# The minimum direct gaps of crystals that contain lead

Using AM05 in VASP, we calculated the minimum direct gaps of 13 crystals that contain lead, and the results are collected in the table below. The structures used here come from an earlier relaxation with PBEsol, a different method from the one used for the values. Mean atomic masses come straight from the formulae rather than from the calculations.

| crystal | mean atomic mass (u) | minimum direct gap (eV) |
|---|---|---|
| Na6WPbO8 (P2) | 41.1 | 1.83 |
| ZrTiPb2O6 (P4/mmm) | 64.9 | 1.61 |
| TiSnPb2O6 (R3m) | 67.7 | 2.70 |
| TiSnPb2O6 (P4mm) | 67.7 | 2.28 |
| HfTi2Pb3O9 (Cmmm) | 69.3 | 2.10 |
| ZrSnPb2O6 (P4/mmm) | 72.0 | 2.43 |
| ZrHfPb2O6 (P4/mmm) | 78.0 | 2.40 |
| ZrHfPb2O6 (I4mm) | 78.0 | 2.63 |
| PbClF (P4/nmm) | 87.2 | 3.43 |
| PbBrF (P4/nmm) | 102.0 | 2.53 |
| CdPbSe2 (Cm) | 119.4 | 1.33 |
| CdPbTe2 (Cm) | 143.7 | 1.25 |
| TlPbI2Br (P4/mmm) | 149.1 | 1.14 |

PbClF has the largest minimum direct gap in the table, 3.43 eV, and TlPbI2Br the smallest minimum direct gap, 1.14 eV. There is no obvious pattern linking the mean atomic mass to the minimum direct gap in this set. These results do not reveal whether each crystal can be produced in practice. A few of them exist only on paper.